Calculated volumes per atom for crystals that contain yttrium

Here we have 12 crystals that contain yttrium, and the table gives their volumes per atom as we calculate them with PBE in VASP. The mean atomic mass in the table doesn't come from the calculations. We get it straight from the formula.

```
crystal,volume per atom (Å³),mean atomic mass (u)
Y3I (P6_3/mmc),30.31,98.4
Y2HfF (P4/mmm),26.52,93.8
YHf3 (Cu3Au type),24.19,156.1
YPt (rock salt),23.97,142.0
YAu (CsCl type),23.39,142.9
Y3N (Fm-3m),23.37,70.2
LuY3O2 (R-3m),23.34,78.9
Y2HfF (Cmmm),22.67,93.8
Y2F (CdI2 type),22.33,65.6
YSnSbC2 (P4/mmm),22.24,70.7
LaY3O6 (P3m1),14.46,50.2
Y2RhC3 (P6_3/mmc),14.34,52.8
```

If we scan the volume per atom column, Y3I comes out on top and Y2RhC3 ends up at the bottom. Volume per atom and mean atomic mass tend to move together here: a larger volume per atom usually comes with a higher mean atomic mass. Compare Y2HfF (P4/mmm) with YAu. With 26.52 Å³ against 23.39 Å³, Y2HfF (P4/mmm) has the larger volume per atom, yet its mean atomic mass of 93.8 u comes out lower than the 142.9 u we find for YAu. Y3I and YHf3 break the pattern too: Y3I has the larger volume per atom (30.31 Å³ against 24.19 Å³), yet its mean atomic mass is lower, 98.4 u against 156.1 u. YAu and LuY3O2 have almost the same volume per atom, 23.39 Å³ and 23.34 Å³, but their mean atomic mass differs clearly: 142.9 u against 78.9 u.